**Calculated density and volume per atom for crystals of space group P6/mmm**

We now look at 6 crystals of space group P6/mmm. Their density and volume per atom, as given below, come from CHGNet 0.3.0 calculations carried out in the chgnet package. Unlike the other columns, the mean atomic mass needs no calculation of the crystal. The formula fixes it.

| crystal | density (g/cm³) | volume per atom (Å³) | mean atomic mass (u) |
|---|---|---|---|
| LaPt5 | 16.09 | 19.2 | 185.7 |
| LaPd5 | 9.80 | 19.0 | 111.8 |
| CaPd5 | 8.50 | 18.6 | 95.4 |
| YMn6Sn6 | 8.07 | 17.9 | 87.0 |
| LaNi5 | 8.43 | 14.2 | 72.1 |
| MnB2 | 5.64 | 7.5 | 25.5 |

Among these crystals, LaPt5 has the largest volume per atom, at 19.2 Å³, and MnB2 the smallest volume per atom, at 7.5 Å³. Without a single exception, the order of the crystals by volume per atom is also their order by mean atomic mass.

Although LaPt5 and LaPd5 share nearly the same volume per atom, 19.2 Å³ and 19.0 Å³, they differ clearly in mean atomic mass, which is 185.7 u for LaPt5 and 111.8 u for LaPd5. For LaNi5 14.2 Å³, LaPd5 19.0 Å³, LaPt5 19.2 Å³, which differ only in one element from the same group, the volume per atom increases from each crystal to the next.